The Young's modulus, longitudinal speed of sound, volume per atom and Debye temperature of crystals of three elements

For 8 crystals of three elements, the following table gives the Young's modulus, longitudinal speed of sound, volume per atom and Debye temperature as calculated with PBE in VASP.

| crystal | structure | Young's modulus (GPa) | longitudinal speed of sound (km/s) | volume per atom (Å³) | elastic Debye temperature (K) |
|---|---|---|---|---|---|
| ScAl5N6 | P31m | 249.6 | 9.8 | 11.209 | 812.7 |
| TiAlC2 | R-3m | 245.9 | 9.1 | 10.022 | 739.4 |
| WMoSi4 | P2_1/m | 427.8 | 7.6 | 13.634 | 658.6 |
| SrSnO3 | cubic perovskite | 218.2 | 6.5 | 13.905 | 521.9 |
| Y2InN3 | P-3m1 | 219.4 | 6.5 | 14.141 | 497.9 |
| AlGa4P5 | Imm2 | 124.1 | 6.3 | 20.854 | 443.8 |
| HfGeO4 | P2/c | 143.9 | 5.9 | 12.483 | 397.7 |
| Zn5Te3Se2 | I-4m2 | 61.3 | 3.9 | 27.087 | 234.0 |

A larger volume per atom mostly goes with a lower Debye temperature in this table, although the trend is not strict. Not every crystal fits, though. SrSnO3 has a larger volume per atom than HfGeO4 (13.905 Å³ against 12.483 Å³), yet a higher Debye temperature (521.9 K against 397.7 K). The volume per atom ranges from 10.022 Å³ for TiAlC2 up to 27.087 Å³ for Zn5Te3Se2. Volumes calculated with PBE tend to be slightly larger than measured ones, which makes the densities slightly too low.